### Results for crystals that contain carbon: bulk modulus and mean nearest-neighbour distance

Listed are 19 crystals that contain carbon with their bulk modulus and mean nearest-neighbour distance, as calculated in the unnamed code with r2SCAN. Some of the crystals considered exist only on paper, and calculations of this kind do not show which of them can be made.

| crystal | structure | bulk modulus (GPa) | mean nearest-neighbour distance (Å) |
|---|---|---|---|
| Zr2TlC | P6_3/mmc | 125.2 | 2.5264 |
| TaNbV2C4 | P4/mmm | 314.7 | 2.1547 |
| TiNbAlC | P-6m2 | 169.6 | 2.3162 |
| Ta3NbC4 | Pm-3m | 333.4 | 2.2338 |
| HfTaNb2C4 | P4/mmm | 302.6 | 2.2553 |
| Zr3TaC4 | Pm-3m | 257.3 | 2.3199 |
| Ti2NbCN2 | P3m1 | 293.7 | 2.1342 |
| Ta2NbC3 | I4/mmm | 329.1 | 2.2148 |
| Ni2BC | Amm2 | 256.2 | 1.8025 |
| Hf6Ta2Si2GeC | C2 | 170.3 | 2.6236 |
| NbC | NiAs type | 307.2 | 2.2400 |
| Si4GeC3 | P-4m2 | 168.6 | 1.9646 |
| Si3CO8 | C2 | 38.5 | 1.5157 |
| CrMoCN | P-6m2 | 361.0 | 2.0664 |
| NbC | zinc blende | 215.8 | 2.0925 |
| Cs2PdC2 | P-3m1 | 31.6 | 2.2363 |
| TaNbMoC2 | R3m | 284.8 | 2.1586 |
| Nb4Ru2CN | P-3m1 | 255.1 | 2.3154 |
| Nb2WCN2 | P-6m2 | 325.8 | 2.1867 |

Across these crystals, the bulk modulus showed no clear dependence on the mean nearest-neighbour distance. The bulk modulus ranged from 31.6 GPa for Cs2PdC2 to 361.0 GPa for CrMoCN. With a mean nearest-neighbour distance of 2.2553 Å, HfTaNb2C4 was close to Cs2PdC2 at 2.2363 Å. In bulk modulus, however, the two stood apart, at 302.6 GPa and 31.6 GPa. Of the crystals listed, 3 contain silicon. Their mean bulk modulus was 125.8 GPa, that of the others 260.2 GPa.